The Young's modulus and mean nearest-neighbour distance shown here for 17 crystals that contain hafnium were obtained by calculation, with PET-MAD-S 1.6 as the method and UPET 0.3.1 as the program.

```
crystal	Young's modulus (GPa)	mean nearest-neighbour distance (Å)
HfTiSi2Ge2 (C2)	201.64	2.6261
HfTi8 (Amm2)	142.15	2.7178
HfNb (Cm)	78.97	2.8585
ZrHfGe2S8 (P422)	116.31	2.3358
HfNb2C (P6_3/mmc)	134.23	2.4299
HfSiC2 (Pm)	236.38	1.9486
HfVRe (Imma)	164.64	2.7354
HfW2MoN4 (P-3m1)	471.58	2.1965
LiHfGe (I4/mmm)	145.40	2.7025
HfWO4 (P2_1/c)	223.82	2.0008
HfTiC2 (P4/nmm)	414.81	2.1803
MgHfZn4 (F-43m)	82.36	2.7102
Zr2Hf2CuAu (C2/m)	115.50	2.8910
HfNbN2 (Ama2)	436.24	2.2288
Zr2HfN3 (P2_1/m)	325.09	2.2602
Hf4TeSe2S5 (Cm)	69.95	2.5951
HfPdGe2 (P4/mmm)	101.41	2.7999
```

On the whole, crystals with a higher Young's modulus have a smaller mean nearest-neighbour distance, though there are exceptions. The tendency does not always hold. For HfVRe the Young's modulus is 164.64 GPa, for Hf4TeSe2S5 it is 69.95 GPa. The mean nearest-neighbour distance of HfVRe is 2.7354 Å, which is larger than the 2.5951 Å of Hf4TeSe2S5. No crystal in the table exceeds HfW2MoN4 in Young's modulus, which reaches 471.58 GPa there, and none falls below Hf4TeSe2S5, at 69.95 GPa.